The table holds 13 crystals of space group P6_3/mmc that contain carbon. It lists their density of states near the Fermi level and mean nearest-neighbour distance. VASP 6.6.1 was used to compute these with PBE.

| crystal | DOS within 0.2 eV of the Fermi level (states/eV per atom) | mean nearest-neighbour distance (Å) |
|---|---|---|
| ZrNb2C | 1.052 | 2.429 |
| Ti2CdC | 0.636 | 2.358 |
| AlC | 0.558 | 2.013 |
| Ti2SnC | 0.472 | 2.352 |
| NbC | 0.463 | 2.137 |
| Zr2SnC | 0.412 | 2.515 |
| Ta2GaC | 0.397 | 2.346 |
| Ti2AlC | 0.347 | 2.305 |
| Ti2GaC | 0.343 | 2.296 |
| Zr2AlC | 0.331 | 2.488 |
| Ti2InC | 0.317 | 2.357 |
| ScTaC2 | 0.154 | 2.256 |
| HfC | 0.088 | 2.222 |

The mean nearest-neighbour distance ranges from 2.013 Å to 2.515 Å. The low end is AlC. The high end is Zr2SnC. The mean nearest-neighbour distance and the density of states near the Fermi level seem unrelated in this set. Only one element differs along Ti2AlC 2.305 Å, Ti2GaC 2.296 Å, Ti2InC 2.357 Å. It moves down its group. The mean nearest-neighbour distance does not follow a single direction.